### Surface energy and mean nearest-neighbour distance for films with (100) faces

The data set covers 10 films with (100) faces. For each crystal it gives surface energy and mean nearest-neighbour distance, calculated with PBEsol using VASP.

```
crystal        crystal structure    film  surface energy (J/m²)  mean nearest-neighbour distance (Å)
NiSi(100)                   Pnma  10.2 Å                   2.42                                2.264
Zr2InCo2(100)             P4/mbm  10.6 Å                   1.94                                2.582
ZnGeN2(100)               Pna2_1  13.6 Å                   1.77                                1.860
RuO2(100)                 rutile   8.9 Å                   1.66                                1.911
Cu5Au2(100)                 C2/m   4.4 Å                   1.48                                2.524
ThAu2Si2(100)             I4/mmm   8.6 Å                   1.34                                2.597
TaAs2(100)                  C2/m   4.1 Å                   1.30                                2.590
NbAs2(100)                  C2/m   4.1 Å                   1.26                                2.563
Cu2AgSn2(100)               C2/m   7.7 Å                   0.74                                2.702
Te2Se(100)                    C2  18.0 Å                   0.23                                2.668
```

- A larger mean nearest-neighbour distance tends to go with a lower surface energy.
- Compare NiSi(100) with ZnGeN2(100). The mean nearest-neighbour distance of NiSi(100), 2.264 Å, is larger than the 1.860 Å of ZnGeN2(100). The surface energy of NiSi(100), 2.42 J/m², is higher than the 1.77 J/m² of ZnGeN2(100). This goes against the tendency.
- The surface energy ranges from 0.23 J/m² for Te2Se(100) to 2.42 J/m² for NiSi(100).